# Table of density, mean nearest-neighbour distance and band gap for crystals that contain magnesium

Listed here are density, mean nearest-neighbour distance and band gap for 16 crystals that contain magnesium. They were obtained from calculations with VASP 6.6.1 at the optB86b-vdW level.

| crystal | structure | density (g/cm³) | mean nearest-neighbour distance (Å) | band gap (eV) |
|---|---|---|---|---|
| MgO | wurtzite | 2.80 | 1.98 | 3.519 |
| Mg2ZnO3 | P-6m2 | 3.97 | 2.02 | 1.919 |
| SrMg2O3 | Immm | 4.14 | 2.13 | 3.398 |
| MgZr2N3Cl | P4/mmm | 4.91 | 2.22 | 0.000 |
| MgSiAs2 | I-42d | 3.53 | 2.44 | 1.203 |
| MgS | wurtzite | 2.06 | 2.45 | 3.449 |
| MgGeAs2 | I-42d | 4.05 | 2.51 | 0.565 |
| MgCd3Se4 | P-43m | 4.96 | 2.61 | 0.960 |
| Y2MgNiCu | Cmmm | 5.25 | 2.75 | 0.000 |
| MgMnBi | half-Heusler | 6.88 | 2.83 | 0.000 |
| Mg3Sb2 | P-3m1 | 4.01 | 2.89 | 0.150 |
| Mg2Ge3 | C2/m | 4.52 | 2.89 | 0.000 |
| Na2MgSn | P6_3/mmc | 2.86 | 3.10 | 0.000 |
| Y3Mg2Sn | P-3m1 | 4.61 | 3.16 | 0.000 |
| Y3Mg2Zn | P-3m1 | 4.20 | 3.16 | 0.000 |
| Y3Mg2Al | P-3m1 | 3.75 | 3.18 | 0.000 |

In this table the mean nearest-neighbour distance is largest for Y3Mg2Al and smallest for MgO, with values of 3.18 Å and 1.98 Å. In general, the mean nearest-neighbour distance is smaller where the band gap is larger. The relation is a tendency, not a rule. A counterexample is Mg3Sb2 against MgZr2N3Cl: its band gap is larger (0.150 eV against 0.000 eV), but its mean nearest-neighbour distance of 2.89 Å is larger than the 2.22 Å of MgZr2N3Cl.